Band gaps across crystals that contain sulfur, computed values

For 12 crystals that contain sulfur we computed the band gaps with TPSS in VASP, and the results are collected in the table. We did not relax the structures with the same method. They had been relaxed with r2SCAN before these calculations. Unlike the other columns, the mean atomic mass needs no calculation. It follows from the formula.

| crystal | structure | mean atomic mass (u) | band gap (eV) |
|---|---|---|---|
| Sn3Se2S | Immm | 91 | 0.00 |
| GeSeS | C2 | 61 | 0.00 |
| Cu2ZnSnS4 | Ama2 | 55 | 0.00 |
| CdPbTeS | R3m | 120 | 0.40 |
| RuS2 | Pa-3 | 55 | 0.76 |
| Cd8Se5S3 | R3m | 87 | 0.80 |
| RuS2 | Pnnm | 55 | 0.87 |
| Zr4Se7S | C2 | 79 | 1.76 |
| MgZn2CdS4 | Amm2 | 49 | 2.07 |
| ZnS | R3m | 49 | 2.37 |
| NaYS2 | R-3m | 44 | 2.39 |
| Li2ZrSO6 | R3 | 23 | 3.12 |

There is a tendency in the table: a higher mean atomic mass mostly comes with a smaller band gap. Compare Cd8Se5S3 with Cu2ZnSnS4. Although Cd8Se5S3 has a higher mean atomic mass (87 u versus 55 u), its band gap is larger (0.80 eV versus 0.00 eV).